**Crystals of space group P-4m2, with calculated Young's modulus and refractive index**

This table holds calculated Young's modulus and refractive index for 15 crystals of space group P-4m2. The method was PBE, and the program VASP.

```
crystal   Young's modulus (GPa)  long-wavelength refractive index
AlInP2                       97                              3.07
GaAlP2                      122                              3.06
SiGeC6                      557                              2.71
YGaN2                        97                              2.67
Zn2SeS                       78                              2.57
CdZnS2                       63                              2.47
RbScCdN2                     46                              2.40
ZnBeS2                      115                              2.36
Mg4Te3S                      36                              2.30
GaAlN2                      276                              2.29
RbScZnN2                     49                              2.29
RbMgScN2                     49                              2.18
Mg2SeS                       48                              2.08
KNa3Te2                      19                              2.03
K3NaTe2                      14                              1.92
```

As a tendency, the crystals whose refractive index is higher also show a higher Young's modulus. Compared with GaAlN2, Zn2SeS has a higher refractive index, 2.57 against 2.29. Its Young's modulus, however, is lower: 78 GPa against 276 GPa. Mg4Te3S and RbMgScN2 form a further pair that does not follow the tendency. For Mg4Te3S the refractive index is 2.30 and for RbMgScN2 it is 2.18, so the refractive index of Mg4Te3S is higher. The Young's modulus of Mg4Te3S, 36 GPa, is still lower than that of RbMgScN2, 49 GPa. The refractive index of SiGeC6 is 2.71 and that of YGaN2 is 2.67, almost equal. Their Young's modulus, however, differs clearly: 557 GPa against 97 GPa.